## Crystals of three elements: volume per atom, density and density of states near the Fermi level

The table below gives the volume per atom, density and density of states near the Fermi level of 12 crystals of three elements, calculated with rMS-RPBEl in VASP.

| crystal | structure | volume per atom (Å³) | density (g/cm³) | DOS within 0.2 eV of the Fermi level (states/eV per atom) |
|---|---|---|---|---|
| InNi3N | Pm-3m | 11.433 | 8.9 | 0.355 |
| Sc2HfN3 | P-3m1 | 11.598 | 7.4 | 0.172 |
| Sc2ZrN3 | P-3m1 | 11.804 | 5.2 | 0.167 |
| HgGeH6 | Fm-3m | 12.214 | 4.7 | 0.130 |
| Ti3Co4Pt | R-3m | 12.690 | 9.4 | 0.719 |
| TiAlPt2 | P4/mmm | 14.731 | 13.1 | 0.630 |
| ScInCu2 | Heusler | 16.318 | 7.3 | 0.360 |
| TiAlAg2 | P4/mmm | 16.698 | 7.2 | 0.543 |
| Cu3AsS4 | P-43m | 18.607 | 4.4 | 0.310 |
| CaCuAs | P4/nmm | 19.902 | 5.0 | 0.073 |
| In4NiCu | P4/mmm | 20.219 | 8.0 | 0.352 |
| CaCuAs | I4_1md | 20.703 | 4.8 | 0.276 |

On the whole, the density of states near the Fermi level and the density rise together: a higher density of states near the Fermi level mostly goes with a higher density. For TiAlAg2 and In4NiCu, the relation is reversed. The density of states near the Fermi level of TiAlAg2 is higher (0.543 states/eV per atom against 0.352 states/eV per atom), but its density is lower (7.2 g/cm³ against 8.0 g/cm³). Taking only the 3 crystals that contain titanium, the density of states near the Fermi level averages 0.631 states/eV per atom. The remaining crystals average 0.244 states/eV per atom. At 0.719 states/eV per atom, the density of states near the Fermi level of Ti3Co4Pt is the highest in the set. At the other end is CaCuAs (P4/nmm), with 0.073 states/eV per atom.